The table below lists the elastic constant C13, longitudinal speed of sound and elastic constant C33 of 16 crystals of space group R3m, as calculated with PBE in CP2K.

| crystal | C13 (GPa) | longitudinal speed of sound (km/s) | C33 (GPa) |
|---|---|---|---|
| LiYTe2 | 12.53 | 2.4 | 22.9 |
| Bi5Sb3 | 18.81 | 2.5 | 29.8 |
| GaAuTe2 | 27.12 | 3.0 | 66.8 |
| In2AsP | 28.94 | 4.3 | 103.3 |
| Al4Sb3As | 26.24 | 4.9 | 106.8 |
| ZnHgS2 | 39.90 | 3.9 | 108.8 |
| AgSbS2 | 44.44 | 3.9 | 122.0 |
| Ga2AsP | 29.48 | 5.3 | 143.9 |
| Al2AsP | 35.85 | 6.7 | 150.6 |
| Al4AsP3 | 38.25 | 7.3 | 157.9 |
| BaTiO3 | 20.29 | 5.1 | 191.5 |
| Ge3C | 36.50 | 5.4 | 200.8 |
| YZnGaO4 | 117.58 | 6.5 | 210.6 |
| InBP2 | 47.76 | 5.7 | 228.3 |
| ScAlO3 | 137.88 | 9.2 | 286.4 |
| AlInO3 | 120.41 | 7.3 | 297.6 |

ScAlO3 stands at the upper end of the range, with a longitudinal speed of sound of 9.2 km/s, and LiYTe2 at the lower end, with 2.4 km/s. The table shows a broad tendency for the longitudinal speed of sound to follow the elastic constant C33: where the elastic constant C33 is higher, the longitudinal speed of sound is usually higher too. InBP2 departs from this tendency. Its elastic constant C33 is higher than that of Al4AsP3 (228.3 GPa against 157.9 GPa), yet its longitudinal speed of sound is lower (5.7 km/s against 7.3 km/s). The mean longitudinal speed of sound is 7.1 km/s among the 5 crystals that contain aluminium and 4.4 km/s among those that do not. The series Al2AsP 6.7 km/s, Ga2AsP 5.3 km/s, In2AsP 4.3 km/s, in which one element descends its group, shows a longitudinal speed of sound that decreases throughout.